A table of effective electron mass, formation energy and band gap for crystals that contain zirconium

The effective electron mass, formation energy and band gap given below for 7 crystals that contain zirconium come from calculations with PBE in VASP 6.6.1. Unlike the other columns, the mean atomic mass comes straight from the chemical formula and was not calculated.

| crystal | mean atomic mass (u) | electron mass (mₑ) | formation energy (eV/atom) | band gap (eV) |
|---|---|---|---|---|
| Zr2HfTi2O10 (R-3m) | 41.11 | 1.53 | -3.14 | 1.7 |
| Ba2Zr2TiPbO9 (P3m1) | 57.08 | 0.99 | -2.98 | 2.6 |
| CaZrTiPbO6 (F-43m) | 48.24 | 0.68 | -2.75 | 2.5 |
| BaZr2PbO6 (Cmcm) | 62.30 | 0.66 | -2.90 | 3.0 |
| ZrGe3Sn2O9 (P-3m1) | 46.03 | 0.48 | -1.44 | 2.1 |
| Zr3Hf2Pb5O15 (R3m) | 76.27 | 0.37 | -2.54 | 3.1 |
| ZrSnPb2O6 (R3m) | 72.03 | 0.36 | -1.96 | 3.0 |

The band gap is largest for Zr3Hf2Pb5O15 (3.1 eV) and smallest for Zr2HfTi2O10 (1.7 eV). There is a general tendency for the mean atomic mass to be higher where the band gap is larger. Taken as a group, the 3 crystals that contain titanium average 2.3 eV in band gap, against 2.8 eV for all other entries. Band gaps calculated with PBE are usually smaller than measured ones.